## Point defects in crystals that contain aluminium: calculated change in volume per atom and distance to the site's neighbours

We calculated the change in volume per atom and distance to the site's neighbours of 12 point defects in crystals that contain aluminium using SevenNet-0 as implemented in SevenNet 0.13.0, and the results are collected in the following table.

```
crystal     crystal structure                                             defect  change in volume (%)  mean distance to neighbours (Å)
AlRh                CsCl type                                             25% Mo                   4.9                             2.64
AlNiF5                   Immm                         Ge-doped, cell of 28 atoms                   3.5                             1.82
AlFe3                   Fm-3m                                           12.5% Pb                   3.1                             2.67
Al3NiPt                  P3m1                         Ga-doped, cell of 30 atoms                   2.5                             2.79
Zn2Al3InO8                 Cm                          F-doped, cell of 28 atoms                   2.4                             2.26
TiTaAl6                P4/mmm                         Pb-doped, cell of 32 atoms                   2.3                             2.94
Al2CS                     R3m                         Br-doped, cell of 28 atoms                   1.2                             2.58
YAlO3                     R32                         Ge-doped, cell of 40 atoms                   0.9                             2.06
AlGa2InP4                  Cm                                           12.5% Ge                   0.2                             2.44
Al5InN6                  P3m1                                            5.56% C                   0.2                             2.10
InAlSb2                 I-42d                         Sn-doped, cell of 32 atoms                   0.0                             2.74
Al7Cu                    C2/m  3.57% Si, −3.6% biaxial strain in the (001) plane                  -0.3                             2.78
```

The change in volume per atom is largest for AlRh with 25% Mo (4.9 %) and smallest for Al7Cu with 3.57% Si (-0.3 %). The change in volume per atom does not follow the distance to the site's neighbours in any evident way across this set. The distance to the site's neighbours of Ga-doped Al3NiPt (2.79 Å) is close to that of Al7Cu with 3.57% Si (2.78 Å), yet the two differ markedly in change in volume per atom, with 2.5 % against -0.3 %.